### Sheets that contain tellurium and their minimum direct gap and mean nearest-neighbour distance

This table covers 10 sheets that contain tellurium. It gives their minimum direct gap and mean nearest-neighbour distance, calculated with HSE06+D3. The program was VASP.

| crystal | form | minimum direct gap (eV) | mean nearest-neighbour distance (Å) |
|---|---|---|---|
| Bi2Te3 | 2 layers | 1.0 | 3.083 |
| InSiTe3 | 3 layers | 1.2 | 2.561 |
| As2Te2S | 2 layers | 1.3 | 2.734 |
| SiBiTe3 | 3 layers | 1.6 | 2.599 |
| Sn4TeS7 | single layer | 1.6 | 2.590 |
| GeSbTe3 | single layer | 1.7 | 2.648 |
| YSiTe3 | 2 layers | 1.8 | 2.588 |
| ScSiTe3 | single layer | 1.8 | 2.553 |
| SiSbTe3 | single layer | 1.9 | 2.583 |
| SiTe2 | 2 layers | 2.1 | 2.507 |

As a rule, the mean nearest-neighbour distance is smaller where the minimum direct gap is larger. The rule is not strict. An exception: GeSbTe3 has a larger minimum direct gap than InSiTe3 (1.7 eV against 1.2 eV). Its mean nearest-neighbour distance is larger all the same (2.648 Å against 2.561 Å). The mean minimum direct gap is 1.7 eV for the 6 crystals that contain silicon, and 1.4 eV for the rest.